Listed here are 10 crystals that contain barium together with their formation energy, volume per atom and density of states near the Fermi level, each value having been calculated at the PBE level in Quantum ESPRESSO 7.5.

| crystal | formation energy (eV/atom) | volume per atom (Å³) | DOS within 0.2 eV of the Fermi level (states/eV per atom) |
|---|---|---|---|
| Ba3Ca (P6_3/mmc) | 0.032 | 57.897 | 1.759 |
| BaLaBi (Imm2) | -0.644 | 39.447 | 1.429 |
| Ba3SrBi2 (Immm) | -0.798 | 44.760 | 0.482 |
| BaZnCd2O4 (P4/mmm) | -1.054 | 15.847 | 0.103 |
| BaFe2PbO6 (P4/mmm) | -1.521 | 12.115 | 0.218 |
| BaSrRu2O6 (Fm-3m) | -1.740 | 12.857 | 0.493 |
| Ba2InReO6 (Fm-3m) | -2.095 | 14.389 | 0.415 |
| BaMoO3 (cubic perovskite) | -2.380 | 13.442 | 0.397 |
| Ba2TiRuO6 (Amm2) | -2.425 | 13.113 | 0.380 |
| Ba2TaMnO6 (P4/mmm) | -2.677 | 13.762 | 0.073 |

Of all the entries, Ba3Ca shows the highest density of states near the Fermi level (1.759 states/eV per atom) and Ba2TaMnO6 the lowest (0.073 states/eV per atom). A higher formation energy is usually accompanied by a higher density of states near the Fermi level in this table. Not every crystal fits. BaZnCd2O4 has a higher formation energy than Ba2InReO6 (-1.054 eV/atom against -2.095 eV/atom), but a lower density of states near the Fermi level (0.103 states/eV per atom against 0.415 states/eV per atom).